### Crystals that contain boron: density of states near the Fermi level and Fermi velocity

The table lists the density of states near the Fermi level and Fermi velocity of 14 crystals that contain boron, which we calculate with r2SCAN+rVV10 in VASP.

```
crystal,structure,DOS within 0.2 eV of the Fermi level (states/eV per atom),mean Fermi velocity (×10⁵ m/s)
ScBN2,P-6m2,0.43,1.81
InBN2,P3m1,0.55,3.15
CrB,Cmcm,0.61,3.58
VB,Cmcm,0.28,4.13
BSbN2,Cmm2,0.32,4.46
VB2,P6/mmm,0.38,5.10
MoB,Cmcm,0.42,6.14
ReB,Cmcm,0.45,6.18
PtB,P6_3/mmc,0.37,6.26
WB,Cmcm,0.37,7.07
GaBAsN,P3m1,0.21,10.41
BS,NiAs type,0.17,11.13
BAs,NiAs type,0.30,11.86
BSbAsP,R3m,0.22,13.54
```

Of all entries, CrB has the highest density of states near the Fermi level, at 0.61 states/eV per atom, and BS has the lowest, at 0.17 states/eV per atom. Where the Fermi velocity is higher, the density of states near the Fermi level is usually lower. One exception involves ReB and VB. The Fermi velocity of ReB is higher (6.18 ×10⁵ m/s against 4.13 ×10⁵ m/s), but its density of states near the Fermi level is higher (0.45 states/eV per atom against 0.28 states/eV per atom). Along the series CrB 0.61 states/eV per atom, MoB 0.42 states/eV per atom, WB 0.37 states/eV per atom, the density of states near the Fermi level falls at each step down the group.